# Table of density and lattice parameter a for crystals of space group Fd-3m that contain nitrogen

The density and lattice parameter a of 7 crystals of space group Fd-3m that contain nitrogen were calculated with PET-MAD-S 1.6, using UPET 0.3.1, and are collected in the table.

```
crystal  density (g/cm³)  a (Å)
Zr2CN              6.874   9.31
Ge3N4              6.582   8.21
Sn3N4              7.419   9.04
Zr3N4              5.771   9.12
CsW2N6             6.094  10.84
ZrNbN2             7.671   9.02
Si3N4              4.037   7.73
```

No clear link between the density and the lattice parameter a can be seen here. The largest lattice parameter a belongs to CsW2N6 (10.84 Å) and the smallest to Si3N4 (7.73 Å).